**Surface energy, density of states near the Fermi level, work function and mean nearest-neighbour distance of films that contain tantalum**

Here we look at 13 films that contain tantalum. For each one, the surface energy, density of states near the Fermi level, work function and mean nearest-neighbour distance were computed with PBEsol, using VASP, and the results are collected in the table.

```
crystal          crystal structure    film  surface energy (J/m²)  DOS within 0.2 eV of the Fermi level (states/eV per atom)  work function (eV)  mean nearest-neighbour distance (Å)
TaSeN(001)                  P2_1/c   8.4 Å                   1.34                                                        0.1                 5.6                                2.143
TiTa2C3(001)                I4/mmm  13.2 Å                   1.58                                                        0.3                 3.7                                2.128
TaC(110)               zinc blende  15.3 Å                   2.45                                                        0.4                 4.1                                2.049
ZrTaN2(010)                   C2/m   7.6 Å                   2.67                                                        0.6                 3.9                                2.116
TiTaSi3Ge(100)                  C2   8.4 Å                   2.05                                                        0.6                 4.4                                2.564
TiTaSi2Ge2(110)               F222   8.4 Å                   2.33                                                        0.6                 4.3                                2.543
TiTaSi4(001)                  P2/c   4.1 Å                   2.49                                                        0.6                 3.8                                2.444
TaMo4(0001)                   R-3m  13.7 Å                   3.25                                                        0.7                 4.1                                2.623
Ta2Si(101)                  I4/mcm   7.8 Å                   2.84                                                        0.8                 4.1                                2.566
Ta2CoMo(110)               Heusler   8.8 Å                   2.72                                                        0.9                 4.7                                2.604
Ta3NbN4(100)                  Imm2   4.4 Å                   3.43                                                        0.9                 4.1                                2.096
TaW3(110)                    Fm-3m   6.7 Å                   3.54                                                        1.0                 4.9                                2.700
Ta2WMo2(100)                  C2/m   6.5 Å                   3.40                                                        1.2                 4.1                                2.623
```

- Scanning the density of states near the Fermi level column, you will find the largest value for Ta2WMo2(100), at 1.2 states/eV per atom, and the smallest for TaSeN(001), at 0.1 states/eV per atom.
- There is a tendency here, though not a strict law. A higher surface energy generally goes with a higher density of states near the Fermi level.
- TaC(110) and TiTaSi3Ge(100) run against this tendency. TaC(110) has the higher surface energy of the two (2.45 J/m² and 2.05 J/m²), while its density of states near the Fermi level is lower (0.4 states/eV per atom and 0.6 states/eV per atom).
- Group the crystals by whether they contain molybdenum. The 3 that do have a mean density of states near the Fermi level of 0.9 states/eV per atom, the others one of 0.6 states/eV per atom.